### Crystals of two elements: lattice thermal conductivity at 300 K and minimum direct gap

Listed are 18 crystals of two elements together with their lattice thermal conductivity at 300 K and minimum direct gap. The numbers come from calculations with r2SCAN, run in the unnamed code.

```
crystal  structure  lattice thermal conductivity at 300 K (W/(m K))  minimum direct gap (eV)
SiGe         P-6m2                                               46                     0.60
AgP2        P2_1/c                                                1                     0.89
CuP2        P2_1/c                                                3                     1.02
InP       P4_2/mnm                                               27                     1.17
Si3Ge          R3m                                               80                     1.45
SnS           Pnma                                                3                     1.48
HgO         P3_221                                                1                     1.86
ZnS            R3m                                               33                     2.76
Ga2O3         C2/m                                               18                     3.05
TiO2          Pbcn                                                8                     3.08
Ta2O5         Pbam                                                3                     3.55
ZrO2        Pca2_1                                                9                     4.52
HfO2        Pca2_1                                               11                     5.16
Al2O3         C2/m                                               38                     5.86
SiO2         I-42d                                               14                     6.56
Al2O3         R-3c                                               36                     7.14
CaF2        rutile                                                8                     7.60
CaF2      fluorite                                               11                     8.29
```

At 8.29 eV, CaF2 (fluorite) tops the table in minimum direct gap, while SiGe sits at the bottom with 0.60 eV. If you sort the entries by minimum direct gap, the lattice thermal conductivity at 300 K does not follow any clear pattern. Averaged over the 3 crystals that contain phosphorus, the minimum direct gap is 1.03 eV, compared with 4.20 eV for the rest.